Calculations with PET-OMat-S in UPET 0.3.1 supplied the elastic constant C12, density, elastic constant C11 and Debye temperature for the 8 crystals of space group R3m listed here.

\begin{tabular}{lrrrr}
\hline
crystal & C12 (GPa) & density (g/cm³) & C11 (GPa) & elastic Debye temperature (K) \\
\hline
GeTe & 20 & 5.9 & 71.55 & 197 \\
In5Sb4P & 29 & 5.3 & 67.97 & 191 \\
ZnTlAsSe & 32 & 6.3 & 76.91 & 198 \\
Ge3Sn2Pb2C & 33 & 6.5 & 75.57 & 198 \\
Zn2Cd3SeS4 & 38 & 4.6 & 83.99 & 246 \\
Si8PbC & 49 & 3.7 & 112.12 & 330 \\
Mn2FeCuSb2 & 68 & 7.4 & 145.34 & 297 \\
HfCrSiC & 109 & 8.5 & 236.01 & 346 \\
\hline
\end{tabular}

Broadly speaking, elastic constant C11 and Debye temperature increase together in this table. The tendency does not hold everywhere. For Mn2FeCuSb2, the elastic constant C11 is 145.34 GPa, above the 112.12 GPa of Si8PbC, but the Debye temperature of Mn2FeCuSb2, 297 K, is lower than that of Si8PbC, 330 K. Of all the entries, HfCrSiC shows the highest elastic constant C11 and In5Sb4P the lowest: 236.01 GPa against 67.97 GPa. The 3 crystals that contain carbon have a mean elastic constant C11 of 141.23 GPa, the others one of 89.15 GPa.